### Maximum shift of a host atom and defect formation energy across point defects in crystals that contain molybdenum

The table lists the maximum shift of a host atom and defect formation energy of 8 point defects in crystals that contain molybdenum, all calculated with PET-MAD-S 1.6 in UPET 0.3.1.

```json
[
  {"crystal": "WMoSi4", "crystal structure": "P2", "defect": "W-on-Mo antisite (site 2 of 3), cell of 36 atoms", "max. shift of a host atom (Å)": 0.01, "defect formation energy (eV)": 0.6},
  {"crystal": "Mo3Si", "crystal structure": "Pm-3n", "defect": "Si vacancy, cell of 31 atoms", "max. shift of a host atom (Å)": 0.01, "defect formation energy (eV)": 4.0},
  {"crystal": "NbMo2CN2", "crystal structure": "P3m1", "defect": "H interstitial, cell of 25 atoms", "max. shift of a host atom (Å)": 0.05, "defect formation energy (eV)": 0.8},
  {"crystal": "WMo3N4", "crystal structure": "P-6m2", "defect": "Mo-on-W antisite, cell of 32 atoms", "max. shift of a host atom (Å)": 0.07, "defect formation energy (eV)": -0.3},
  {"crystal": "TaMoSe4", "crystal structure": "–", "defect": "Mo vacancy, sheet, cell of 35 atoms", "max. shift of a host atom (Å)": 0.12, "defect formation energy (eV)": 4.8},
  {"crystal": "MoSi3C4", "crystal structure": "P3m1", "defect": "Si-on-Mo antisite, cell of 32 atoms", "max. shift of a host atom (Å)": 0.18, "defect formation energy (eV)": -0.8},
  {"crystal": "WMo7N8", "crystal structure": "Pmm2", "defect": "N interstitial, cell of 33 atoms", "max. shift of a host atom (Å)": 0.83, "defect formation energy (eV)": 2.1},
  {"crystal": "MoN", "crystal structure": "P6_3mc", "defect": "C interstitial, cell of 33 atoms", "max. shift of a host atom (Å)": 0.85, "defect formation energy (eV)": 3.1}
]
```

The maximum shift of a host atom varies from crystal to crystal without any evident link to the defect formation energy. A mean maximum shift of a host atom of 0.45 Å characterizes the 4 crystals that contain nitrogen, while the remaining crystals average 0.08 Å.